Density of states near the Fermi level, work function and surface energy of films with (010) faces that contain phosphorus

For 14 films with (010) faces that contain phosphorus we have calculated the density of states near the Fermi level, work function and surface energy with PBE, using VASP, and the results are collected in the following table.

| crystal | crystal structure | film | DOS within 0.2 eV of the Fermi level (states/eV per atom) | work function (eV) | surface energy (J/m²) |
|---|---|---|---|---|---|
| MoP2(010) | Cmc2_1 | 22.5 Å | 0.2 | 4.8 | 1.3 |
| WP2(010) | Cmc2_1 | 22.4 Å | 0.3 | 4.9 | 1.4 |
| Ni2PI(010) | Cm | 3.7 Å | 0.4 | 4.7 | 0.3 |
| Ni3P2Cl2(010) | C2/m | 6.3 Å | 0.5 | 5.5 | 0.3 |
| Ru2AsP(010) | Pmc2_1 | 12.9 Å | 0.5 | 4.2 | 1.9 |
| TaNbAsP(010) | Imm2 | 10.3 Å | 0.6 | 4.6 | 2.5 |
| TaNb3AsP3(010) | Cm | 6.7 Å | 0.6 | 4.7 | 2.5 |
| Mo2AsP(010) | Pmc2_1 | 19.2 Å | 0.6 | 3.5 | 2.2 |
| MnCoP(010) | Pnma | 5.2 Å | 0.7 | 4.5 | 2.1 |
| HfMoP2(010) | Imm2 | 6.8 Å | 0.7 | 4.6 | 2.0 |
| TiMoP2(010) | Imm2 | 6.6 Å | 0.8 | 4.4 | 2.2 |
| NbMnP(010) | Pnma | 3.6 Å | 0.8 | 4.3 | 2.4 |
| Nb2AsP(010) | Imm2 | 5.2 Å | 0.9 | 4.4 | 2.5 |
| Zr2NiP(010) | P2_1/m | 3.6 Å | 1.2 | 3.5 | 2.0 |

The density of states near the Fermi level is highest for Zr2NiP(010), where it reaches 1.2 states/eV per atom, and lowest for MoP2(010), where it comes to 0.2 states/eV per atom. On the whole, crystals with a larger work function tend to have a lower density of states near the Fermi level, although the trend is not without exceptions. The tendency does not hold for HfMoP2(010) and Ru2AsP(010). With a larger work function (4.6 eV against 4.2 eV), HfMoP2(010) still has a higher density of states near the Fermi level (0.7 states/eV per atom against 0.5 states/eV per atom).